Minimum direct gap, mean nearest-neighbour distance and density for a set of crystals of space group P6_3/mmc

The table lists the minimum direct gap, mean nearest-neighbour distance and density of 8 crystals of space group P6_3/mmc, calculated with rev-vdW-DF2 in VASP. Values of the mean atomic mass were obtained from the formula, not from the calculations.

| crystal | minimum direct gap (eV) | mean nearest-neighbour distance (Å) | density (g/cm³) | mean atomic mass (u) |
|---|---|---|---|---|
| WO2 | 1.523 | 2.051 | 10.28 | 71.9 |
| InTe | 0.173 | 2.839 | 5.54 | 121.2 |
| TlI | 2.708 | 3.426 | 5.19 | 165.6 |
| BiF5 | 2.026 | 1.998 | 4.73 | 50.7 |
| GaP | 0.846 | 2.257 | 3.38 | 50.3 |
| AsF5 | 4.431 | 1.725 | 3.23 | 28.3 |
| N | 6.887 | 1.111 | 1.08 | 14.0 |
| H | 8.539 | 0.751 | 0.14 | 1.0 |

With 8.539 eV, the minimum direct gap of H is the largest in the set. With 0.173 eV, that of InTe is the smallest. For most pairs of crystals in the table, the one with the larger minimum direct gap has the lower density. Compared with GaP, TlI has a larger minimum direct gap (2.708 eV against 0.846 eV) and nevertheless a higher density (5.19 g/cm³ against 3.38 g/cm³).